The table below lists the calculated band gaps of 15 crystals that contain selenium, obtained with HSE06 in VASP. The geometries were taken from an earlier relaxation carried out with PBEsol. The mean atomic mass is included for reference. It follows from the formula and is not an outcome of the calculations.

```
crystal             band gap (eV)  mean atomic mass (u)
Be5SeS4 (I-4m2)             3.747                    25
CaSe (rock salt)            2.965                    60
ZrSeO (P2_13)               2.951                    62
Mg4TeSe3 (Cm)               2.903                    58
Zn5TeSe4 (Imm2)             2.045                    77
NaInSe2 (R-3m)              1.899                    74
MgCd3TeSe3 (P3m1)           1.640                    91
LiAlCo4Se8 (F-43m)          1.169                    64
MgSnSeS (R3m)               0.883                    64
Cd6TeSe4S (P3m1)            0.838                    96
BaTiAg2Se4 (I222)           0.804                    90
Pb3SeS2 (P2/m)              0.651                   127
TbSe (rock salt)            0.000                   119
NiSe (NiAs type)            0.000                    69
CuAg2SbSe4 (Amm2)           0.000                    90
```

The band gap and the mean atomic mass tend to run counter to each other, with a larger band gap generally accompanied by a lower mean atomic mass. Still, there are departures from the trend, such as MgCd3TeSe3 and NiSe. Here MgCd3TeSe3 has the larger band gap, at 1.640 eV against 0.000 eV, while its mean atomic mass is higher, at 91 u against 69 u.